**Calculated band gap, transverse speed of sound, Poisson's ratio and formation energy of crystals of space group Pnma**

This table collects band gap, transverse speed of sound, Poisson's ratio and formation energy for 13 crystals of space group Pnma, all obtained from PBEsol calculations in the unnamed code.

| crystal | band gap (eV) | transverse speed of sound (km/s) | Poisson's ratio | formation energy (eV/atom) |
|---|---|---|---|---|
| NiSi | 0.0 | 3.744 | 0.3002 | -0.59 |
| ThSi | 0.0 | 2.138 | 0.3191 | -0.73 |
| YScO3 | 4.5 | 4.148 | 0.2899 | -3.64 |
| ThPd | 0.0 | 1.333 | 0.4113 | -0.73 |
| Sc2O3 | 2.3 | 4.240 | 0.3095 | -3.51 |
| IrGe | 0.0 | 2.109 | 0.3511 | -0.33 |
| BaZrS3 | 0.6 | 2.628 | 0.2597 | -1.91 |
| Ca3GeS | 0.6 | 2.831 | 0.2816 | -1.19 |
| PdGe | 0.0 | 2.342 | 0.3413 | -0.51 |
| Y2O3 | 2.7 | 3.524 | 0.2962 | -3.57 |
| PtSi | 0.0 | 2.498 | 0.3252 | -0.73 |
| Lu3NbO7 | 2.8 | 3.016 | 0.2675 | -3.35 |
| Y3NbO7 | 3.1 | 3.747 | 0.2648 | -3.42 |

The transverse speed of sound and the band gap tend to rise together. Where the transverse speed of sound is higher, the band gap is mostly larger. The tendency does not hold for NiSi and BaZrS3. Although NiSi has the higher transverse speed of sound, 3.744 km/s against 2.628 km/s, its band gap of 0.0 eV is smaller than the 0.6 eV of BaZrS3. Sc2O3 also runs against the tendency. Its transverse speed of sound is higher than that of Lu3NbO7 (4.240 km/s against 3.016 km/s), yet its band gap is smaller than that of Lu3NbO7 (2.3 eV against 2.8 eV). The extremes of transverse speed of sound are 4.240 km/s for Sc2O3 and 1.333 km/s for ThPd.